Calculated values of the band gaps are given below for 7 crystals of space group P-3m1 that contain sulfur. They were obtained with MS2, using GPAW. Relaxation of the crystal structures had been carried out with PBE+D3(BJ) before the present calculations were made. The mean atomic mass is included for comparison. It is obtained from the formula rather than from the calculations.

\begin{tabular}{lrr}
\hline
crystal & band gap (eV) & mean atomic mass (u) \\
\hline
ReSeS & 0.0 & 99 \\
WSeS & 0.8 & 98 \\
ZrHfSe2S2 & 0.3 & 82 \\
Mo2TeS3 & 0.2 & 69 \\
MoSeS & 0.7 & 69 \\
WMoS4 & 0.9 & 68 \\
ZrTiSe2S2 & 0.0 & 60 \\
\hline
\end{tabular}

No clear relation between the band gap and the mean atomic mass can be discerned in this table.